## Computed band gap and effective electron mass for crystals of four elements

Calculations with mTASK in VASP 6.6.1 give the band gap and effective electron mass of 17 crystals of four elements, collected in the table. The structures used here were obtained from an earlier relaxation with HSE06. The mean atomic mass is not a calculated result but follows from the chemical formula.

```
crystal               band gap (eV)  electron mass (mₑ)  mean atomic mass (u)
SrZrAl2O6 (R32)               4.787                1.42                 32.88
ZrAl2PbO6 (R32)               3.161                1.34                 44.84
Mg2SiSnAs4 (I-4)              2.246                0.49                 61.89
MgGeAsP (I2_12_12_1)          2.308                0.46                 50.71
ZnAlPS (R3m)                  3.658                0.37                 38.85
Cd2Si2AsP3 (C2)               2.283                0.35                 56.10
Sc4AlInN6 (Cmmm)              1.318                0.34                 33.81
Cs3RbPb4Br12 (Im-3m)          3.160                0.25                113.59
CsRb3Pb4Br12 (Im-3m)          3.145                0.25                108.85
NaAlHg2S4 (I-42m)             2.178                0.23                 72.42
ZnCdSn2O6 (R3)                2.569                0.23                 51.12
AlAgHg2S4 (I-42m)             1.608                0.21                 83.03
AlCd2AgTe4 (I-42m)            2.289                0.17                108.76
AlAuHg2S4 (I-42m)             0.976                0.16                 94.17
Mg2CdHg2Te5 (C222)            1.641                0.15                120.02
Cd2Sn2AsP3 (C2)               1.245                0.09                 78.76
AlAgHg2Te4 (I-42m)            0.936                0.09                130.80
```

For the 3 crystals that contain oxygen, the effective electron mass averages 1.00 mₑ, compared with 0.26 mₑ for the rest. Crystals with a higher mean atomic mass tend to have a smaller effective electron mass. Compared with Cd2Sn2AsP3, Cs3RbPb4Br12 has a higher mean atomic mass, 113.59 u against 78.76 u, and nevertheless a larger effective electron mass, 0.25 mₑ against 0.09 mₑ. Mg2SiSnAs4 and Sc4AlInN6 break the trend as well: the mean atomic mass of Mg2SiSnAs4 is higher (61.89 u against 33.81 u), while its effective electron mass is larger (0.49 mₑ against 0.34 mₑ).